Static permittivity, birefringence, electronic permittivity and effective electron mass across crystals that contain silver

Below you'll find static permittivity, birefringence, electronic permittivity and effective electron mass for 6 crystals that contain silver. These are calculated values (r2SCAN+D4, run in the unnamed code).

```
crystal	static relative permittivity	birefringence, extraordinary less ordinary index	electronic relative permittivity	electron mass (mₑ)
Zn2GaAgS4 (I-42m)	8.7	-0.021	5.85	0.190
Zn2AlAgS4 (I-42m)	8.2	-0.032	5.42	0.219
MgZnGaAgS4 (I-4)	7.9	-0.033	5.27	0.221
Mg2InAgS4 (I-42m)	7.4	-0.032	4.83	0.241
AlAgSiS4 (I-4)	7.3	-0.015	5.01	0.436
Mg2GaAgS4 (I-42m)	7.2	-0.064	4.78	0.244
```

Crystals with a larger effective electron mass mostly have a lower static permittivity, though not in every case. AlAgSiS4 doesn't fit that tendency. Its effective electron mass is larger than that of Mg2GaAgS4 (0.436 mₑ against 0.244 mₑ), yet its static permittivity is higher (7.3 against 7.2). At the top end for effective electron mass is AlAgSiS4 with 0.436 mₑ. At the bottom is Zn2GaAgS4 with 0.190 mₑ. For the 3 crystals that contain zinc, the mean effective electron mass is 0.210 mₑ. For all the others it is 0.307 mₑ.